Here are Grüneisen parameter, linear thermal expansion coefficient at 300 K and minimum direct gap of 7 crystals of space group I4_1/a. Every number comes from a PBEsol calculation in Quantum ESPRESSO 7.5.

| crystal | Grüneisen parameter at 300 K | linear thermal expansion at 300 K (×10⁻⁶/K) | minimum direct gap (eV) |
|---|---|---|---|
| MoPbO4 | 1.59 | 16 | 2.691 |
| NaIO4 | 1.49 | 38 | 1.885 |
| CaMoO4 | 1.26 | 13 | 3.361 |
| BaMoO4 | 1.21 | 12 | 4.050 |
| SrWO4 | 1.14 | 12 | 4.382 |
| SrWS4 | 1.13 | 15 | 1.129 |
| HfGeO4 | 1.04 | 4 | 4.332 |

Of all entries, SrWO4 has the largest minimum direct gap, at 4.382 eV. SrWS4 has the smallest, at 1.129 eV. Crystals with a larger linear thermal expansion coefficient at 300 K tend to have a smaller minimum direct gap, though not without exceptions. The tendency breaks for MoPbO4 and SrWS4. Although the linear thermal expansion coefficient at 300 K of MoPbO4 (16 ×10⁻⁶/K) is larger than that of SrWS4 (15 ×10⁻⁶/K), the minimum direct gap of MoPbO4 (2.691 eV) is larger than that of SrWS4 (1.129 eV).